## Table of mean nearest-neighbour distance and density for crystals that contain arsenic

Calculated values of mean nearest-neighbour distance and density for 19 crystals that contain arsenic follow. Method: PET-OMat-S, program: UPET. Mean atomic mass needs no calculation. The formula fixes it.

```json
[
  {"crystal": "LaIr2As2", "structure": "P4/nmm", "mean atomic mass (u)": 134.64, "mean nearest-neighbour distance (Å)": 2.65, "density (g/cm³)": 11.8},
  {"crystal": "SrPdPtAs2", "structure": "P4/nmm", "mean atomic mass (u)": 107.79, "mean nearest-neighbour distance (Å)": 2.71, "density (g/cm³)": 8.8},
  {"crystal": "NaHgAs", "structure": "P4/nmm", "mean atomic mass (u)": 99.50, "mean nearest-neighbour distance (Å)": 2.93, "density (g/cm³)": 6.6},
  {"crystal": "Al2In2BiSbAs2", "structure": "Pmm2", "mean atomic mass (u)": 95.52, "mean nearest-neighbour distance (Å)": 2.63, "density (g/cm³)": 5.2},
  {"crystal": "GaInSbAs", "structure": "Cm", "mean atomic mass (u)": 95.31, "mean nearest-neighbour distance (Å)": 2.61, "density (g/cm³)": 5.3},
  {"crystal": "GaIn3As3P", "structure": "Pm", "mean atomic mass (u)": 83.74, "mean nearest-neighbour distance (Å)": 2.55, "density (g/cm³)": 5.1},
  {"crystal": "CdGeAs2", "structure": "I-42d", "mean atomic mass (u)": 83.72, "mean nearest-neighbour distance (Å)": 2.54, "density (g/cm³)": 5.3},
  {"crystal": "Nb4SbAsP2", "structure": "Pc", "mean atomic mass (u)": 78.78, "mean nearest-neighbour distance (Å)": 2.57, "density (g/cm³)": 7.3},
  {"crystal": "Al2Ga3Sb3AsP", "structure": "Cm", "mean atomic mass (u)": 73.43, "mean nearest-neighbour distance (Å)": 2.52, "density (g/cm³)": 4.6},
  {"crystal": "AlIn3As2P2", "structure": "Fmm2", "mean atomic mass (u)": 72.90, "mean nearest-neighbour distance (Å)": 2.50, "density (g/cm³)": 4.6},
  {"crystal": "Cu3AsSe4", "structure": "I-42m", "mean atomic mass (u)": 72.68, "mean nearest-neighbour distance (Å)": 2.42, "density (g/cm³)": 5.5},
  {"crystal": "Co2NiPdAs2", "structure": "P-62m", "mean atomic mass (u)": 72.14, "mean nearest-neighbour distance (Å)": 2.38, "density (g/cm³)": 9.1},
  {"crystal": "Al2In2As3P", "structure": "Fmm2", "mean atomic mass (u)": 67.42, "mean nearest-neighbour distance (Å)": 2.49, "density (g/cm³)": 4.4},
  {"crystal": "Ga3AlAs4", "structure": "P3m1", "mean atomic mass (u)": 66.98, "mean nearest-neighbour distance (Å)": 2.49, "density (g/cm³)": 4.7},
  {"crystal": "Ga4As3N", "structure": "P-43m", "mean atomic mass (u)": 64.71, "mean nearest-neighbour distance (Å)": 2.23, "density (g/cm³)": 5.3},
  {"crystal": "AlGa6InAs2P6", "structure": "P1", "mean atomic mass (u)": 55.99, "mean nearest-neighbour distance (Å)": 2.40, "density (g/cm³)": 4.2},
  {"crystal": "Al3GaBAs5", "structure": "R3m", "mean atomic mass (u)": 53.61, "mean nearest-neighbour distance (Å)": 2.36, "density (g/cm³)": 4.1},
  {"crystal": "Mg5CdAs4", "structure": "P-42m", "mean atomic mass (u)": 53.36, "mean nearest-neighbour distance (Å)": 2.69, "density (g/cm³)": 3.6},
  {"crystal": "Co2Ni2AsP3", "structure": "Pmm2", "mean atomic mass (u)": 50.39, "mean nearest-neighbour distance (Å)": 2.30, "density (g/cm³)": 6.6}
]
```

NaHgAs has the largest mean nearest-neighbour distance in the table, 2.93 Å, and Ga4As3N the smallest, 2.23 Å. The mean atomic mass and the mean nearest-neighbour distance tend to increase together across the table. Counterexample: AlIn3As2P2, mean atomic mass 72.90 u, mean nearest-neighbour distance 2.50 Å, against Mg5CdAs4, mean atomic mass 53.36 u, mean nearest-neighbour distance 2.69 Å. The mean atomic mass is higher for AlIn3As2P2, the mean nearest-neighbour distance smaller.